**Band gap and effective electron mass of crystals of three elements**

Here we collect the band gap and effective electron mass of 7 crystals of three elements. Every value was calculated with PBEsol, using ABINIT. The atomic positions and cell shapes were relaxed in advance, using PBE.

| crystal | structure | band gap (eV) | electron mass (mₑ) |
|---|---|---|---|
| ScInN2 | P4/mmm | 0.3 | 0.08 |
| In2Ge2O7 | Fd-3m | 1.0 | 0.16 |
| KAuTe5 | Ibam | 0.4 | 0.34 |
| BaSrF4 | P4/mmm | 6.3 | 0.53 |
| Si3SnC4 | P-43m | 1.7 | 0.59 |
| LiAgF2 | Pmn2_1 | 1.1 | 0.72 |
| TlIO4 | F-43m | 2.6 | 1.37 |

As a rule of thumb, the effective electron mass tends to be larger where the band gap is larger. There are exceptions. BaSrF4 goes against this: its band gap is larger than that of LiAgF2 (6.3 eV against 1.1 eV), yet its effective electron mass is smaller (0.53 mₑ against 0.72 mₑ). The band gap ranges from 0.3 eV for ScInN2 up to 6.3 eV for BaSrF4.